Below are the maximum zone-centre phonon frequency without LO shift, minimum optical phonon frequency and volume per atom of 10 crystals that contain sulfur, each obtained from a PET-OMat-S calculation in UPET.

| crystal | structure | max. phonon at Γ, no LO shift (cm⁻¹) | min. optical phonon at Γ (cm⁻¹) | volume per atom (Å³) |
|---|---|---|---|---|
| Na2Bi2SeS3 | Imm2 | 217 | -113 | 24.87 |
| TlSbS2 | R-3m | 231 | 32 | 26.34 |
| Cd4Se3S | P3m1 | 258 | 29 | 28.94 |
| Mg3SeS2 | I4/mmm | 270 | 92 | 18.87 |
| Zn3CdTe3S | Pm | 277 | 33 | 28.58 |
| ZrAg2PbS4 | C2/m | 284 | 35 | 23.42 |
| Na4Cd2CS2 | P4/mmm | 301 | 36 | 21.53 |
| Sr3Rh2S7 | I4/mmm | 358 | -128 | 21.78 |
| ZrMoS4 | Cmmm | 408 | 47 | 21.19 |
| WSO6 | P6/mmm | 1080 | -556 | 13.20 |

Of all entries, Cd4Se3S shows the largest volume per atom (28.94 Å³) and WSO6 the smallest volume per atom (13.20 Å³). A higher maximum zone-centre phonon frequency without LO shift mostly goes with a smaller volume per atom in this table. One case against the trend: for Sr3Rh2S7 the maximum zone-centre phonon frequency without LO shift is 358 cm⁻¹ and the volume per atom is 21.78 Å³, for Mg3SeS2 the maximum zone-centre phonon frequency without LO shift is 270 cm⁻¹ and the volume per atom is 18.87 Å³. The higher maximum zone-centre phonon frequency without LO shift here comes with the larger volume per atom. Of the listed crystals, 3 contain cadmium. Their mean volume per atom is 26.35 Å³, against 21.38 Å³ for the remainder.

The table lists phonon frequencies, with imaginary ones written as negative numbers. A single imaginary frequency is enough to show that the structure is not stable in this form.